Using the unnamed code with PBE, we obtained the density and volume per atom of 6 crystals of space group P1 that contain antimony, listed in the table below. The mean atomic mass listed here is derived from the formula rather than calculated.

| crystal | density (g/cm³) | mean atomic mass (u) | volume per atom (Å³) |
|---|---|---|---|
| Al4B3Sb | 3.65 | 32.8 | 14.9 |
| AlInTl2B4Sb4P4 | 5.36 | 75.3 | 23.3 |
| Al2Ga2TlB5Sb10 | 5.72 | 83.5 | 24.2 |
| InSb | 6.84 | 118.3 | 28.7 |
| AgSb7 | 6.54 | 120.0 | 30.4 |
| In8Ag5Pb2Sb | 8.07 | 124.6 | 25.6 |

As the mean atomic mass grows, the density tends to grow with it, though not in every case. Compare AgSb7 and InSb: the mean atomic mass is 120.0 u for AgSb7 and 118.3 u for InSb, while the density is 6.54 g/cm³ and 6.84 g/cm³. Against the tendency, the density of AgSb7 is lower. Despite its heavier atoms, AgSb7 has a lower density than InSb, because each atom in AgSb7 occupies 30.4 Å³ while each atom in InSb occupies 28.7 Å³. Crystals that contain boron (3 in the table) reach a mean density of 4.91 g/cm³, compared with 7.15 g/cm³ for the rest.